# Calculated density, shear modulus and lattice parameter a of crystals of space group Pm-3m that contain carbon

The following density, shear modulus and lattice parameter a of 7 crystals of space group Pm-3m that contain carbon come from calculations I ran in tblite 0.8.0 with GFN1-xTB.

\begin{tabular}{lrrr}
\hline
crystal & density (g/cm³) & shear modulus (GPa) & a (Å) \\
\hline
Ti4C3N & 5.187 & 136.67 & 4.260 \\
Ti4CN3 & 5.436 & 116.51 & 4.217 \\
SiGe3C4 & 5.990 & 131.01 & 4.336 \\
V4C3N & 6.089 & 112.41 & 4.106 \\
ZrV3C4 & 6.305 & 119.07 & 4.253 \\
V4CN3 & 6.347 & 87.19 & 4.071 \\
HfV3C4 & 8.205 & 113.33 & 4.250 \\
\hline
\end{tabular}

Crystals with a higher shear modulus mostly have a larger lattice parameter a as well. The tendency does not hold for Ti4C3N and SiGe3C4. Although Ti4C3N has the higher shear modulus, 136.67 GPa compared with 131.01 GPa, its lattice parameter a of 4.260 Å is smaller than the 4.336 Å of SiGe3C4. Ti4C3N has the highest shear modulus in the table, at 136.67 GPa, and V4CN3 the lowest, at 87.19 GPa. Averaged over the 4 crystals that contain vanadium, the shear modulus is 108.00 GPa. For the rest it is 128.06 GPa.